Computed density and volume per atom of elemental crystals

I ran RPBE calculations in the unnamed plane-wave code for 8 elemental crystals, and the table gives the density and volume per atom that came out of them.

```
crystal  structure  density (g/cm³)  volume per atom (Å³)
Li            R-3m              0.5                  21.1
Ca             fcc              1.5                  44.4
Sr           Pm-3m              2.3                  62.4
Ga             fcc              5.9                  19.7
Ta             bcc             16.2                  18.6
Pt           Pm-3m             17.5                  18.5
Ir            Cmcm             19.9                  16.0
Os             fcc             21.8                  14.5
```

As a tendency, the volume per atom falls as the density rises in this table. Compare Sr with Li. Although Sr has the higher density, 2.3 g/cm³ against 0.5 g/cm³, its volume per atom of 62.4 Å³ is larger than that of Li, 21.1 Å³. Although each atom of Sr takes up more room than in Li, Sr is denser. This follows from its heavier atoms: the mean atomic mass is 88 u, compared with 7 u. The largest volume per atom in the table belongs to Sr, at 62.4 Å³, and the smallest to Os, at 14.5 Å³.